Survey of density and volume per atom across crystals that contain manganese

We consider 10 crystals that contain manganese. Their density and volume per atom were computed in UPET 0.3.1 at the PET-OMat-S level and are listed below. One column differs in kind. The mean atomic mass follows from the formula and is not a calculated result.

| crystal | structure | mean atomic mass (u) | density (g/cm³) | volume per atom (Å³) |
|---|---|---|---|---|
| Mn2NiPdSb2 | P-62m | 86.42 | 8.195 | 17.512 |
| MnMoN | I-4m2 | 54.97 | 8.357 | 10.921 |
| MnFeCoNi5 | P4/mmm | 57.90 | 8.666 | 11.094 |
| Mn3Co2IrGe6 | Cmmm | 75.89 | 8.347 | 15.097 |
| MnNiRhSn | F-43m | 83.81 | 9.396 | 14.812 |
| Mg3Mn2CdO6 | Cm | 32.60 | 3.992 | 13.559 |
| MnBiO3 | R3m | 62.38 | 7.786 | 13.305 |
| MnCoSi | P6_3/mmc | 47.32 | 6.933 | 11.334 |
| MnFeNi4Pd2 | P4/mmm | 69.80 | 9.310 | 12.450 |
| MnN | I4/mmm | 34.47 | 6.830 | 8.381 |

A trend is visible. Crystals with a higher density mostly show a higher mean atomic mass. MnFeCoNi5 is an exception. Its density is higher than that of Mn2NiPdSb2 (8.666 g/cm³ against 8.195 g/cm³). Yet its mean atomic mass, 57.90 u, is lower than that of Mn2NiPdSb2, 86.42 u. The atoms of Mn2NiPdSb2 are heavier than those of MnFeCoNi5. Even so, Mn2NiPdSb2 is less dense. Each atom takes up more room, with 17.512 Å³ against 11.094 Å³. This fully accounts for the difference. Consider the 4 crystals that contain nickel. Their mean density is 8.892 g/cm³. The remaining crystals average 7.041 g/cm³.